Change in volume per atom and distance to the site's neighbours calculated for lead-doped crystals

The following table reports calculated change in volume per atom and distance to the site's neighbours for 10 lead-doped crystals, obtained with PBEsol in the unnamed code.

| crystal | crystal structure | defect | change in volume (%) | mean distance to neighbours (Å) |
|---|---|---|---|---|
| FeCo | CsCl type | Pb-doped, cell of 32 atoms | 2.8 | 2.5629 |
| Ag | fcc | Pb-doped, cell of 27 atoms | 2.3 | 2.9358 |
| NbN | NiAs type | Pb-doped, cell of 36 atoms | 2.6 | 2.4262 |
| Sn | diamond | Pb-doped, cell of 32 atoms | 0.6 | 2.8909 |
| Pt | fcc | Pb-doped, cell of 27 atoms | 1.6 | 2.8058 |
| GaAlAs2 | P3m1 | Pb-doped, cell of 48 atoms | 1.9 | 2.7035 |
| Au5Sn | R32 | Pb-doped, cell of 24 atoms | 0.9 | 2.9911 |
| FeNi3 | Cu3Au type | Pb-doped, cell of 32 atoms | 3.8 | 2.6069 |
| W | bcc | Pb-doped, cell of 54 atoms | 0.7 | 2.8181 |
| WSi2 | I4/mmm | Pb-doped, cell of 48 atoms | 2.8 | 2.7844 |

The largest distance to the site's neighbours in the table belongs to Pb-doped Au5Sn (2.9911 Å) and the smallest distance to the site's neighbours to Pb-doped NbN (2.4262 Å). The distance to the site's neighbours and the change in volume per atom are inversely correlated: where the distance to the site's neighbours is larger, the change in volume per atom is usually smaller. Comparing Pb-doped Ag and Pb-doped Pt shows a deviation from this behaviour, since Pb-doped Ag combines a larger distance to the site's neighbours (2.9358 Å against 2.8058 Å) with a change in volume per atom that is larger (2.3 % against 1.6 %). Another deviation is found when Pb-doped Au5Sn is compared with Pb-doped Sn. The larger distance to the site's neighbours belongs to Pb-doped Au5Sn (2.9911 Å, compared with 2.8909 Å for Pb-doped Sn), but the change in volume per atom of Pb-doped Au5Sn, 0.9 %, is larger than that of Pb-doped Sn, 0.6 %.